Computed transverse speed of sound, bulk modulus, linear thermal expansion coefficient at 300 K and heat capacity at 300 K for a set of crystals of four elements

This table lists 18 crystals of four elements together with their transverse speed of sound, bulk modulus, linear thermal expansion coefficient at 300 K and heat capacity at 300 K, each computed with PET-OMAD-S as implemented in UPET 0.3.1.

| crystal | transverse speed of sound (km/s) | bulk modulus (GPa) | linear thermal expansion at 300 K (×10⁻⁶/K) | isobaric heat capacity at 300 K (J/(K·mol of atoms)) |
|---|---|---|---|---|
| YScGaN3 (P3m1) | 3.495 | 186.8 | 11.1 | 20 |
| Ta3NbRu4Sb4 (P-43m) | 2.314 | 184.8 | 5.1 | 24 |
| TaNbRu2Sb2 (P-4m2) | 2.399 | 178.4 | 5.7 | 24 |
| AlCu3Rh2O6 (C2/m) | 2.931 | 176.9 | 4.7 | 19 |
| LaNi2B2C (I4/mmm) | 2.726 | 161.6 | 13.0 | 20 |
| Hf4Ni4GeSn3 (P-43m) | 2.587 | 131.6 | 8.8 | 24 |
| InBPN (P3m1) | 3.558 | 131.4 | 4.1 | 18 |
| CaMgGe2O6 (R-3) | 3.979 | 111.6 | 6.2 | 19 |
| GaB2SbAs2 (I-4m2) | 3.258 | 94.0 | 5.1 | 20 |
| SrW2PbO8 (I-4) | 1.880 | 70.2 | 12.9 | 20 |
| Mg2Ag2BiSb (P-4m2) | 1.443 | 58.9 | 18.3 | 25 |
| Li4Zn3CdAs4 (P-43m) | 2.776 | 56.3 | 16.1 | 23 |
| SrCaCd4P4 (C2/m) | 2.574 | 55.8 | 14.9 | 24 |
| Li2ZnCdAs2 (P-4m2) | 2.619 | 53.5 | 18.9 | 24 |
| Cs2NaInF6 (Fm-3m) | 2.031 | 37.1 | 31.0 | 24 |
| Cs3RbPd2C4 (Cm) | 1.627 | 32.0 | 18.2 | 22 |
| K4Mg4SbP3 (I4mm) | 2.683 | 27.0 | 23.3 | 24 |
| K4Mg4Sb3P (I4mm) | 2.213 | 22.5 | 23.9 | 24 |

A larger linear thermal expansion coefficient at 300 K is, for the most part, accompanied by a lower bulk modulus. One exception is YScGaN3 relative to InBPN. The linear thermal expansion coefficient at 300 K is 11.1 ×10⁻⁶/K for YScGaN3 and 4.1 ×10⁻⁶/K for InBPN, but the bulk modulus of YScGaN3, 186.8 GPa, is higher than the 131.4 GPa of InBPN.